**Calculated density of states near the Fermi level, volume per atom and density for crystals that contain palladium**

7 crystals that contain palladium were calculated with AM05 in VASP 6.6.1. The table gives their density of states near the Fermi level, volume per atom and density. The mean atomic mass is derived from the composition alone, not from the calculations.

```
crystal	DOS within 0.2 eV of the Fermi level (states/eV per atom)	mean atomic mass (u)	volume per atom (Å³)	density (g/cm³)
PdPt5 (P-6m2)	1.8	180	14.9	20.081
Ga2PdPt (P4/mmm)	0.3	110	14.5	12.633
AgPd (Pmmn)	0.6	107	15.5	11.485
PdRhO2 (R-3m)	0.2	60	11.8	8.493
TiPdGe (P4/nmm)	0.8	76	15.5	8.126
PdSi (P2_13)	0.3	67	13.9	8.043
PdRuSi4 (P4/mmm)	0.4	53	15.2	5.829
```

Crystals with a larger volume per atom mostly have a higher density of states near the Fermi level as well. The trend breaks for AgPd and PdPt5. Although the volume per atom of AgPd is larger, at 15.5 Å³ against 14.9 Å³, its density of states near the Fermi level of 0.6 states/eV per atom is lower than the 1.8 states/eV per atom of PdPt5.